Crystals that contain carbon: elastic constant C13, elastic constant C11, elastic constant C12 and volume per atom

We take 12 crystals that contain carbon and compare their elastic constant C13, elastic constant C11, elastic constant C12 and volume per atom, calculated with PBEsol using the unnamed code.

| crystal | C13 (GPa) | C11 (GPa) | C12 (GPa) | volume per atom (Å³) |
|---|---|---|---|---|
| Ti2NbC2N (I4mm) | 129.4 | 567.6 | 190.93 | 10.12 |
| TaWCN (P3m1) | 167.8 | 687.0 | 236.05 | 10.51 |
| HfTiWC3 (P3m1) | 183.1 | 569.2 | 141.30 | 10.72 |
| ZrNb2CN2 (P3m1) | 220.6 | 514.7 | 167.88 | 11.14 |
| Hf3TiC4 (P4/mmm) | 104.1 | 493.1 | 149.27 | 11.70 |
| ZrTaC2 (P-3m1) | 168.9 | 548.1 | 141.21 | 11.77 |
| Ti5NbC3 (P31m) | 63.4 | 355.5 | 61.88 | 12.99 |
| HfMoPC (P3m1) | 131.0 | 355.7 | 133.11 | 13.42 |
| TaAlMoC (P-6m2) | 147.8 | 361.1 | 86.96 | 13.62 |
| Ta5NbC3 (P31m) | 147.8 | 484.1 | 163.92 | 13.64 |
| HfAl2W3C2 (P3m1) | 149.3 | 345.2 | 100.06 | 13.72 |
| YMnC (P4/nmm) | 64.8 | 229.5 | 88.03 | 14.47 |

On the whole, the crystals with a higher elastic constant C11 are the ones with a smaller volume per atom. Compare Ta5NbC3 and Ti5NbC3. The elastic constant C11 of Ta5NbC3 is higher (484.1 GPa against 355.5 GPa), but its volume per atom is larger (13.64 Å³ against 12.99 Å³). The 3 crystals that contain nitrogen have a mean elastic constant C11 of 589.8 GPa. For the others it is 415.7 GPa.

These results do not settle whether every crystal here can be made. Some of them are only known on paper.